Crystals of space group R-3: density, elastic constant C33, formation energy and mean nearest-neighbour distance

Listed below are the density, elastic constant C33, formation energy and mean nearest-neighbour distance of 11 crystals of space group R-3. The numbers come from calculations with SevenNet-0 as the method and SevenNet 0.13.0 as the code.

| crystal | density (g/cm³) | C33 (GPa) | formation energy (eV/atom) | mean nearest-neighbour distance (Å) |
|---|---|---|---|---|
| MgTiB2O6 | 3.36 | 169.6 | -2.72 | 1.523 |
| AlInS3 | 3.93 | 98.5 | -0.76 | 2.445 |
| LaCuC2O6 | 4.41 | 74.6 | -1.81 | 1.513 |
| AlInSe3 | 5.26 | 68.1 | -0.61 | 2.579 |
| CuBiC2O6 | 5.61 | 80.8 | -1.20 | 1.504 |
| GePbB2O6 | 5.78 | 116.7 | -2.00 | 1.560 |
| AlInO3 | 5.79 | 277.6 | -2.27 | 1.953 |
| CuSnO3 | 6.56 | 180.8 | -1.09 | 2.056 |
| LuGaO3 | 8.23 | 253.8 | -2.73 | 2.025 |
| WMo6 | 11.29 | 266.3 | -0.01 | 2.733 |
| Hf3Au4 | 16.16 | 192.4 | -0.53 | 2.789 |

As a rule, where the elastic constant C33 is higher, the density is higher too. MgTiB2O6 and AlInSe3 go against this tendency: MgTiB2O6 has the higher elastic constant C33 (169.6 GPa against 68.1 GPa), yet its density is lower, 3.36 g/cm³ against 5.26 g/cm³. For AlInO3 277.6 GPa, AlInS3 98.5 GPa, AlInSe3 68.1 GPa, each step down the group brings a decrease in elastic constant C33.